# Calculated elastic constant C33, transverse speed of sound, Young's modulus and elastic constant C12 for crystals of space group R3

The table below lists the elastic constant C33, transverse speed of sound, Young's modulus and elastic constant C12 of 7 crystals of space group R3, all calculated with MACE-MPA-0+D3(BJ) in MACE 0.3.16.

```
crystal         C33 (GPa)  transverse speed of sound (km/s)  Young's modulus (GPa)  C12 (GPa)
ScAl2Ga2In3O12      226.2                              3.76                 219.37        155
ScGa3O6             270.8                              3.71                 205.69        164
Sc2GaInO6           240.2                              3.71                 192.65        139
ScGaIn2O6           231.5                              3.37                 183.98        142
Lu2GaInO6           205.8                              2.82                 178.65        150
YGaIn2O6            204.4                              3.07                 160.66        143
LaGaIn2O6           171.8                              2.80                 143.70        133
```

If we sort by transverse speed of sound, ScAl2Ga2In3O12 comes out on top with 3.76 km/s and LaGaIn2O6 ends up last with 2.80 km/s. There is a clear tendency here: where the Young's modulus is higher, the transverse speed of sound is usually higher too. A departure from this is found for Lu2GaInO6 and YGaIn2O6. Although the Young's modulus of Lu2GaInO6 is higher (178.65 GPa versus 160.66 GPa), its transverse speed of sound is lower (2.82 km/s versus 3.07 km/s).